Table of shear modulus and transverse speed of sound for crystals of four elements

Here are 16 crystals of four elements. The columns show shear modulus and transverse speed of sound. These are calculated values. The method is SevenNet-l3i5, and the program is SevenNet 0.13.0.

\begin{tabular}{lrr}
\hline
crystal & shear modulus (GPa) & transverse speed of sound (km/s) \\
\hline
Ba3Ti2NbO9 (P-3m1) & 82 & 3.67 \\
BaSrNb2O6 (Fm-3m) & 74 & 3.52 \\
Ba2SnPbO6 (P4/mmm) & 72 & 3.11 \\
FeNiPdPt (Pmmm) & 60 & 2.19 \\
AlInFe2Co4 (P4/nmm) & 58 & 2.67 \\
La2TiZnO6 (Fm-3m) & 54 & 2.87 \\
SrZr2PbO6 (Pmm2) & 51 & 2.85 \\
HfSiN2O (Cc) & 49 & 3.02 \\
Zn6WMoN8 (Pm) & 39 & 2.47 \\
La4Se3SO4 (Cm) & 32 & 2.34 \\
Zn2SiGeAs4 (Ama2) & 20 & 2.06 \\
MgCd2SeS2 (P3m1) & 16 & 1.97 \\
Cu2AgAuSn4 (P3m1) & 15 & 1.33 \\
Cs2CuPBr6 (P4/mmm) & 14 & 1.77 \\
Cu2HgSnTe4 (Ama2) & 14 & 1.47 \\
ZrHf4SnO12 (I222) & 11 & 1.67 \\
\hline
\end{tabular}

Ba3Ti2NbO9 has the highest transverse speed of sound in the table, at 3.67 km/s. Cu2AgAuSn4 has the lowest, at 1.33 km/s. A higher shear modulus mostly goes with a higher transverse speed of sound. The link is not strict. An exception is FeNiPdPt compared with HfSiN2O. Its shear modulus is higher: 60 GPa versus 49 GPa. Its transverse speed of sound is lower: 2.19 km/s versus 3.02 km/s.